For 7 crystals that contain oxygen, the formation energies were calculated with RPA@r2SCAN using VASP 6.6.1, and the results are collected in the table below. These calculations start from structures that had already been relaxed with r2SCAN. The mean atomic mass is derived from the formula alone and is included for reference.

```
crystal                    mean atomic mass (u)  formation energy (eV/atom)
LaCuO3 (cubic perovskite)                    50                      -2.126
TiO2 (I4_1/amd)                              27                      -3.189
La2AlGaO6 (R-3)                              47                      -3.301
NiCuO2 (R-3m)                                39                      -0.831
NiAgO2 (R-3m)                                50                      -0.664
NiAuO2 (R-3m)                                72                      -0.624
TeSeO6 (R-3)                                 38                      -0.595
```

Of the crystals listed, TeSeO6 has the highest formation energy (-0.595 eV/atom) and La2AlGaO6 the lowest (-3.301 eV/atom). Within this set, knowing the formation energy of a crystal says little about its mean atomic mass.